Crystals of space group Pm that contain selenium: calculated lattice parameter b, volume per atom and density

For 18 crystals of space group Pm that contain selenium, the lattice parameter b, volume per atom and density were calculated with rev-vdW-DF2, using VASP 6.6.1. The results are given in the table below.

```
crystal       b (Å)  volume per atom (Å³)  density (g/cm³)
Pt4Te3Se4S   3.7820                 21.48            9.733
W2Te3Se      3.4372                 24.93            9.206
W2SeS3       3.2052                 18.68            8.044
HfPtSe3S     3.6993                 22.22            8.003
Pb4Te2SeS    4.4594                 31.73            7.817
Mo2Te3Se     3.4368                 24.33            7.436
WMoSe2S2     3.2385                 19.17            7.246
ZrTaSe2S2    3.5375                 21.86            6.257
VMoSn2Se8    3.5437                 23.29            6.038
Ti4Te7Se     3.7061                 26.79            6.010
ZrHfTeSeS2   3.7045                 25.04            5.972
Sn4Te2Se3O3  3.6495                 24.01            5.849
Ge3SnTeSe3   4.0531                 25.66            5.672
ScGeSbTeSe3  3.9824                 26.20            5.468
Ge8Te3Se4S   4.0310                 25.04            5.438
Sn4TeSe3S4   3.7913                 25.41            5.269
GeSnSeS      3.9364                 24.12            5.205
GeSeS        3.5204                 21.36            4.759
```

Of all crystals listed, Pb4Te2SeS has the largest volume per atom (31.73 Å³), while W2SeS3 has the smallest (18.68 Å³). On the whole, a larger volume per atom goes together with a larger lattice parameter b in this table. The tendency does not hold for every pair. For W2Te3Se, the volume per atom is larger than for Pt4Te3Se4S (24.93 Å³ and 21.48 Å³), but the lattice parameter b is smaller (3.4372 Å and 3.7820 Å). For the 11 crystals that contain tellurium, the volume per atom averages 25.51 Å³. The other crystals average 21.53 Å³.